Calculations with r2SCAN, run in VASP, supplied the density and mean nearest-neighbour distance of the 9 crystals that contain hafnium collected in the table below. One column stands apart: the mean atomic mass is read off the formula, not obtained from the calculations.

| crystal | density (g/cm³) | mean nearest-neighbour distance (Å) | mean atomic mass (u) |
|---|---|---|---|
| HfIr (CsCl type) | 17.70 | 2.8270 | 185 |
| HfW4CN4 (R3m) | 15.29 | 2.1522 | 98 |
| ZrHfCo4 (F-43m) | 10.61 | 2.5415 | 84 |
| HfTaMoC3 (P-3m1) | 12.09 | 2.2290 | 82 |
| MgHf2IN3 (P4/mmm) | 8.78 | 2.2708 | 79 |
| ZrHfN2 (C2/m) | 10.49 | 2.2437 | 74 |
| Hf2TiNbN4 (Cmmm) | 10.59 | 2.1859 | 69 |
| HfTi3N4 (C2/m) | 7.78 | 2.1189 | 47 |
| Zr2HfTiO8 (P1) | 6.54 | 1.9869 | 45 |

At one end of the range stands HfIr, whose mean nearest-neighbour distance of 2.8270 Å is the largest here. At the other end is Zr2HfTiO8, with 1.9869 Å. In most cases, the crystals with the larger mean nearest-neighbour distance are also the ones with the higher mean atomic mass. The trend does not always hold. MgHf2IN3 has a larger mean nearest-neighbour distance than HfW4CN4 (2.2708 Å against 2.1522 Å), yet its mean atomic mass is lower: 79 u compared with 98 u.